**Net spin moments per atom of crystals of space group Immm: calculated values**

Using SIESTA with LDA, I calculated the net spin moments per atom of 7 crystals of space group Immm, and these are the values. The crystal structures had been relaxed with PBE before these calculations. The mean atomic mass is taken from the formula and is not an output of the calculations.

```
crystal	mean atomic mass (u)	net moment per atom (μB)
CrWO4	50	0.001
V2CrN3	33	0.184
Fe2MoB4	36	0.198
Nb3CrO8	38	0.223
Ta3CrO8	60	0.223
V3CrO8	28	0.413
Ta2CrN3	76	0.430
```

There is no clear pattern connecting the net spin moment per atom with the mean atomic mass in these data. The largest net spin moment per atom I found is that of Ta2CrN3 (0.430 μB). The smallest net spin moment per atom is that of CrWO4 (0.001 μB).